For 9 sheets that contain manganese we tabulate the density of states near the Fermi level, work function and net spin moment per atom. These are computed results, obtained with PBEsol using VASP.

| crystal | DOS within 0.2 eV of the Fermi level (states/eV per atom) | work function (eV) | net moment per atom (μB) |
|---|---|---|---|
| MnPTe3 | 0.74 | 4.364 | 0.344 |
| MnS | 0.69 | 4.862 | 0.566 |
| MnTe | 0.68 | 4.216 | 0.720 |
| MnFeTe2 | 0.62 | 4.399 | 0.953 |
| Mn2FeO6 | 0.61 | 7.205 | 0.889 |
| MnGeP2Te6 | 0.55 | 4.369 | 0.114 |
| Mn2GeO2 | 0.49 | 4.685 | 1.124 |
| MnPSe3 | 0.41 | 4.770 | 0.905 |
| MnBrO | 0.36 | 5.557 | 1.333 |

As a general trend, a crystal with a higher density of states near the Fermi level tends to have a smaller net spin moment per atom. The trend does not hold for MnTe and MnGeP2Te6. Although the density of states near the Fermi level of MnTe is higher (0.68 states/eV per atom against 0.55 states/eV per atom), its net spin moment per atom of 0.720 μB is larger than the 0.114 μB of MnGeP2Te6. The highest density of states near the Fermi level in the table belongs to MnPTe3, at 0.74 states/eV per atom, and the lowest to MnBrO, at 0.36 states/eV per atom.